Point defects in crystals that contain nitrogen: calculated change in volume per atom and density of states near the Fermi level

The change in volume per atom and density of states near the Fermi level shown below for 10 point defects in crystals that contain nitrogen were calculated with PBEsol, with every run done in VASP 6.6.1.

| crystal | crystal structure | defect | change in volume (%) | DOS within 0.4 eV of the Fermi level (states/eV per atom) |
|---|---|---|---|---|
| Ti2AlN | P6_3/mmc | 25% Ga | -0.4 | 0.44 |
| Zr2Hf2TiN5 | R-3m | 20% B | 4.0 | 0.41 |
| HfTi3N4 | Cmmm | 6.25% O | 0.2 | 0.40 |
| Ti2NbN3 | Immm | 25% W, −2% biaxial strain in the (010) plane | 1.8 | 0.38 |
| ZrTiN2 | P2/m | 25% Hf | -0.4 | 0.38 |
| Hf2Ti3N5 | R-3m | 16.7% Zr | 2.4 | 0.35 |
| Zr4CN3 | Pm-3m | 12.5% Pb | 5.0 | 0.32 |
| Hf2CN | R-3m | 7.14% Sn | 0.7 | 0.24 |
| TaBiSN2 | P-6m2 | Cd-doped, cell of 30 atoms | -1.3 | 0.23 |
| Ga4PN3 | P3m1 | Cd-doped, cell of 32 atoms | 1.5 | 0.06 |

The change in volume per atom ranges from -1.3 % for Cd-doped TaBiSN2 to 5.0 % for Zr4CN3 with 12.5% Pb. We see no consistent pattern linking density of states near the Fermi level to change in volume per atom among these crystals. Averaged over the 3 crystals that contain zirconium, the change in volume per atom is 2.9 %. For the remaining crystals the mean is 0.7 %.